This table covers 9 crystals that contain niobium. Their elastic constant C33, shear modulus, Debye temperature and longitudinal speed of sound were calculated in CP2K 2026.2 at the PBE level.

\begin{tabular}{lrrrr}
\hline
crystal & C33 (GPa) & shear modulus (GPa) & elastic Debye temperature (K) & longitudinal speed of sound (km/s) \\
\hline
NbSeF2 (P4/mmm) & 281.6 & 40 & 373.81 & 5.92 \\
Nb3V3As2 (R32) & 291.1 & 88 & 447.12 & 6.16 \\
NbW2 (I4/mmm) & 424.1 & 115 & 357.60 & 5.17 \\
NbP (I4\_1md) & 260.6 & 108 & 539.12 & 7.20 \\
NbSiC2 (P-4m2) & 307.8 & 52 & 472.98 & 7.30 \\
Ta2NbN3 (P-6) & 630.1 & 178 & 564.89 & 6.67 \\
NbAlC2 (P4/mmm) & 412.9 & 156 & 791.17 & 9.00 \\
LiNbO3 (R3c) & 199.3 & 52 & 509.72 & 6.14 \\
NaLiTaNbO6 (R3) & 181.1 & 52 & 442.69 & 5.31 \\
\hline
\end{tabular}

Crystals with a higher shear modulus tend to have a higher elastic constant C33 as well. Despite a shear modulus of 108 GPa, higher than the 52 GPa of NbSiC2, NbP has an elastic constant C33 of 260.6 GPa, which is lower than the 307.8 GPa of NbSiC2. Here too the tendency fails, for LiNbO3 and NbSeF2. LiNbO3 has the higher shear modulus (52 GPa against 40 GPa), and still its elastic constant C33 is lower (199.3 GPa against 281.6 GPa for NbSeF2). In this set, the shear modulus is highest for Ta2NbN3 (178 GPa) and lowest for NbSeF2 (40 GPa).